For 8 single layers, we calculated the mean nearest-neighbour distance, maximum atomic spin moment and work function with LDA, using VASP 6.6.1. The results are given below.

| crystal | mean nearest-neighbour distance (Å) | max. spin moment of an atom (μB) | work function (eV) |
|---|---|---|---|
| Zr2VSe6 | 2.54 | 0.99 | 5.60 |
| Ce2TeI2 | 3.09 | 0.89 | 3.97 |
| MnC2S2N2 | 1.41 | 1.00 | 4.86 |
| NiC2S2N2 | 1.40 | 0.96 | 5.22 |
| MnPS3 | 2.12 | 1.79 | 4.64 |
| CrTe2 | 2.63 | 2.49 | 5.13 |
| TiCrCl6 | 2.33 | 2.91 | 5.15 |
| TiBr3 | 2.53 | 0.83 | 5.00 |

Ordering the crystals by maximum atomic spin moment does not produce a recognizable trend in the work function. TiCrCl6 has the largest maximum atomic spin moment in the table, and TiBr3 has the smallest maximum atomic spin moment.